A table of mean nearest-neighbour distance, work function and surface energy for films that contain niobium

Using VASP with r2SCAN, we calculated the mean nearest-neighbour distance, work function and surface energy of 9 films that contain niobium. The results are tabulated here.

```
crystal         crystal structure    film  mean nearest-neighbour distance (Å)  work function (eV)  surface energy (J/m²)
TaNb2CN2(110)                I4mm   8.8 Å                               2.1393               3.250                   1.35
Nb2Mo3(100)                  C2/m  12.9 Å                               2.6485               3.621                   2.82
TiNbO4(100)                 I-4m2   7.8 Å                               1.8901               3.684                   0.81
TaNb3O8(010)                 Cmmm   7.0 Å                               1.9436               3.810                   1.10
NbFeSb(110)          half-Heusler   8.3 Å                               2.4347               4.161                   2.10
TiNbSi3Ge(100)                 C2   8.4 Å                               2.5430               4.324                   1.87
NbAsP(100)                   C2/m   4.0 Å                               2.3225               4.330                   1.92
Nb2PtRu(110)               P4/mmm   6.0 Å                               2.6704               4.616                   2.43
NbAs2(110)                   C2/m   9.3 Å                               2.5929               5.081                   1.38
```

The data show a tendency for mean nearest-neighbour distance to be larger where surface energy is higher. An exception is NbFeSb(110), whose surface energy of 2.10 J/m² exceeds that of NbAs2(110) (1.38 J/m²), yet whose mean nearest-neighbour distance (2.4347 Å) is smaller than that of NbAs2(110) (2.5929 Å). We find the lowest surface energy for TiNbO4(100), 0.81 J/m², and the highest for Nb2Mo3(100), 2.82 J/m².